Collected below are 8 crystals that contain oxygen and their density, band gap and net spin moment per atom, each value the result of an r2SCAN calculation in VASP.

| crystal | structure | density (g/cm³) | band gap (eV) | net moment per atom (μB) |
|---|---|---|---|---|
| LiMn2O4 | spinel | 4.55 | 0.000 | 0.7 |
| CaRuO3 | Pnma | 5.51 | 0.000 | 0.4 |
| Sc2Os2O7 | Fd-3m | 7.95 | 0.000 | 0.4 |
| La3VO6 | P-62m | 4.65 | 0.528 | 0.2 |
| CeGaO3 | cubic perovskite | 7.41 | 0.821 | 0.2 |
| CuPb2TeO6 | I4/m | 9.00 | 1.020 | 0.1 |
| ZrHf2VO8 | Cmmm | 7.32 | 0.481 | 0.1 |
| FeSbO3 | R3m | 5.74 | 1.745 | 0.0 |

By and large, the larger the net spin moment per atom, the smaller the band gap. CeGaO3 and ZrHf2VO8 go against this tendency. CeGaO3 has the larger net spin moment per atom (0.2 μB against 0.1 μB), yet its band gap is larger than that of ZrHf2VO8: 0.821 eV compared with 0.481 eV.